# Crystals with the zinc-blende structure: lattice parameter a and maximum atomic spin moment

This table covers 9 crystals with the zinc-blende structure. It gives their lattice parameter a and maximum atomic spin moment, calculated with PBE. The program was VASP.

| crystal | a (Å) | max. spin moment of an atom (μB) |
|---|---|---|
| MoP | 5.42 | 0.919 |
| ErS | 6.22 | 2.324 |
| NdO | 5.44 | 3.265 |
| MnSi | 5.42 | 2.803 |
| CrP | 5.30 | 2.402 |
| FeGe | 5.42 | 2.085 |
| TmSb | 7.02 | 1.520 |
| CrSi | 5.47 | 2.262 |
| FeSi | 5.17 | 1.255 |

The largest maximum atomic spin moment belongs to NdO, at 3.265 μB. The smallest maximum atomic spin moment belongs to MoP, at 0.919 μB. There is no clear link between the lattice parameter a and the maximum atomic spin moment in these data. The lattice parameter a is almost equal for MoP (5.42 Å) and NdO (5.44 Å). The maximum atomic spin moment is not: 0.919 μB against 3.265 μB.